We calculated outward shift of the neighbours, defect formation energy and maximum atomic spin moment for 12 point defects in crystals that contain iron. The method was PBEsol and the program was VASP. The results are collected in the table below.

| crystal | crystal structure | defect | mean outward shift of neighbours (Å) | defect formation energy (eV) | max. spin moment of an atom (μB) |
|---|---|---|---|---|---|
| Na2ZnFeAs2 | P-4m2 | Fe vacancy, cell of 23 atoms | -0.01 | -0.2 | 2.660 |
| FeCoPd | Imm2 | Pd-on-Co antisite, cell of 27 atoms | 0.03 | -0.2 | 2.802 |
| TaFe2 | cubic Laves | Fe-on-Ta antisite, cell of 24 atoms | -0.03 | 0.2 | 2.359 |
| LiFeAs | P4/nmm | Fe vacancy, cell of 23 atoms | -0.09 | 1.0 | 1.276 |
| AlFe3H | Pm-3m | Fe vacancy, cell of 39 atoms | -0.36 | 1.2 | 2.129 |
| Fe3Pt | Cu3Au type | Fe vacancy (site 1 of 2), cell of 31 atoms | -0.05 | 1.6 | 2.678 |
| Fe2B | I4/mcm | B vacancy, cell of 23 atoms | -0.02 | 1.9 | 1.849 |
| FeNi | R-3m | Fe vacancy, cell of 31 atoms | -0.04 | 1.9 | 2.493 |
| FeCo3 | Cu3Au type | Co vacancy, cell of 31 atoms | -0.03 | 2.0 | 2.575 |
| FePd | NiAs type | Pd vacancy, cell of 35 atoms | -0.04 | 2.0 | 2.880 |
| BiFeO3 | R3c | Bi vacancy, cell of 29 atoms | 0.25 | 3.4 | 3.589 |
| Fe3N | P6_322 | Fe-on-N antisite, cell of 24 atoms | 0.30 | 4.9 | 2.029 |

We find no clear trend connecting outward shift of the neighbours and defect formation energy for these crystals.

All defects here carry no charge, and their energies refer to atoms exchanged with the pure elements.